This table lists the net spin moment per atom and band gap on the k-point mesh of 8 crystals that contain antimony. The values were calculated with PBE+U in VASP 6.6.1. A gap below 0.1 eV counts as zero.

\begin{tabular}{lrr}
\hline
crystal & net moment per atom (μB) & gap on the k-point mesh (eV) \\
\hline
EuTl3Sb2As (P6\_3/mmc) & 1.0 & 0.00 \\
Cr6BiSbO12 (F-43m) & 1.0 & 0.00 \\
V2SbO5 (I4\_1/amd) & 0.4 & 0.00 \\
V2SbO6 (P4\_2nm) & 0.3 & 0.89 \\
LiVSbO4 (P4\_322) & 0.1 & 1.00 \\
Ca3Gd2In2Sb6 (Pbam) & 0.0 & 0.00 \\
Ca2VSbO6 (C2/m) & 0.0 & 2.06 \\
Gd2FeSbO7 (Imma) & 0.0 & 2.27 \\
\hline
\end{tabular}

The columns for net spin moment per atom and band gap on the k-point mesh show a trend. The band gap on the k-point mesh mostly decreases as the net spin moment per atom increases. One exception can be seen when V2SbO6 is compared with Ca3Gd2In2Sb6. V2SbO6 has the larger net spin moment per atom, 0.3 μB against 0.0 μB. But its band gap on the k-point mesh is larger, 0.89 eV against 0.00 eV.